Using Quantum ESPRESSO 7.5 at the PBEsol level, we computed the shear modulus and lattice parameter c of 14 crystals of space group R-3c that contain oxygen. The table collects these results.

| crystal | shear modulus (GPa) | c (Å) |
|---|---|---|
| Al2O3 | 152.52 | 13.03 |
| Ga2O3 | 95.77 | 13.44 |
| MgCO3 | 66.07 | 14.93 |
| In2O3 | 63.36 | 14.50 |
| MgSiO3 | 58.38 | 14.53 |
| ZnCO3 | 54.72 | 14.89 |
| LaAlO3 | 48.37 | 13.06 |
| La2O3 | 41.70 | 15.45 |
| CaSiO3 | 35.03 | 16.18 |
| CdCO3 | 34.24 | 16.22 |
| CaGeO3 | 33.74 | 16.04 |
| CaCO3 | 32.38 | 16.88 |
| LiNO3 | 28.44 | 14.91 |
| NaNO3 | 13.68 | 16.51 |

No crystal in the table exceeds Al2O3 in shear modulus (152.52 GPa), and none falls below NaNO3 (13.68 GPa). In most cases, the crystal with the higher shear modulus has the smaller lattice parameter c. The tendency does not hold for MgCO3 and LaAlO3. The shear modulus of MgCO3 is higher, 66.07 GPa against 48.37 GPa, but its lattice parameter c, 14.93 Å, is larger than that of LaAlO3, 13.06 Å. CaSiO3 and LiNO3 likewise do not follow the pattern, because CaSiO3 combines the higher shear modulus (35.03 GPa versus 28.44 GPa) with a lattice parameter c that is larger (16.18 Å versus 14.91 Å). Along CaCO3 32.38 GPa, CaSiO3 35.03 GPa, CaGeO3 33.74 GPa, where a single element is replaced by the next one down its group, the shear modulus does not move steadily in one direction.